**Computed Young's modulus, formation energy, lattice parameter c and longitudinal speed of sound of crystals of the NiAs type**

For 13 crystals of the NiAs type, I calculated the Young's modulus, formation energy, lattice parameter c and longitudinal speed of sound with PBEsol, using GPAW. The values are collected below.

```
crystal  Young's modulus (GPa)  formation energy (eV/atom)   c (Å)  longitudinal speed of sound (km/s)
NbP                     290.99                      -1.058  6.6950                                7.30
MnS                     137.66                      -0.584  5.7140                                5.06
TaAs                    278.88                      -0.524  7.0292                                5.18
PbS                      68.86                      -0.492  7.2695                                3.49
HfC                     350.51                      -0.443  5.7310                                5.85
WN                      637.48                      -0.400  5.7508                                6.76
NiAs                    140.18                      -0.323  4.9547                                5.30
NiSb                    148.73                      -0.321  5.0720                                4.80
NiSe                     83.96                      -0.288  5.1060                                4.80
PtBi                     91.19                      -0.272  5.4920                                3.36
NiBi                    117.84                      -0.066  5.1670                                3.76
HgTe                     35.97                      -0.023  7.2813                                2.73
GeSn                     39.12                       0.145  7.1818                                3.30
```

On the whole, the longitudinal speed of sound runs against the formation energy: where the formation energy is higher, the longitudinal speed of sound is usually lower. This does not hold for WN and MnS. Although the formation energy of WN is higher (-0.400 eV/atom compared with -0.584 eV/atom), its longitudinal speed of sound is higher (6.76 km/s compared with 5.06 km/s). Going down the group in the series NiAs -0.323 eV/atom, NiSb -0.321 eV/atom, NiBi -0.066 eV/atom, the formation energy increases at every step.